Below, 9 crystals that contain nitrogen are compared by their static permittivity, volume per atom and minimum optical phonon frequency. Every entry is a calculated result, obtained with PBE+D3(BJ) in VASP.

| crystal | structure | static relative permittivity | volume per atom (Å³) | min. optical phonon at Γ (cm⁻¹) |
|---|---|---|---|---|
| KH2N | P4_2/ncm | 10.4 | 12.49 | 47.12 |
| LiH2N | Fddd | 6.2 | 7.38 | -85.81 |
| ZrNCl | R-3m | 12.3 | 17.18 | 123.37 |
| Zr2BrN2Cl | Pmm2 | 17.2 | 20.48 | 55.71 |
| GaN | wurtzite | 10.5 | 11.52 | 136.73 |
| AlN | wurtzite | 8.5 | 10.40 | 237.09 |
| LiH2N | P-42_1m | 5.8 | 6.97 | 242.91 |
| NaAsNF | R3m | 12.9 | 12.88 | 103.95 |
| MgSiN2 | R3m | 9.2 | 10.78 | 200.51 |

The volume per atom and the static permittivity tend to increase together. The tendency does not hold for KH2N and GaN: KH2N has the larger volume per atom, 12.49 Å³ against 11.52 Å³, but a lower static permittivity, 10.4 against 10.5.

The table lists imaginary phonon frequencies as negative numbers. Wherever such a value appears, the structure is unstable in the form considered.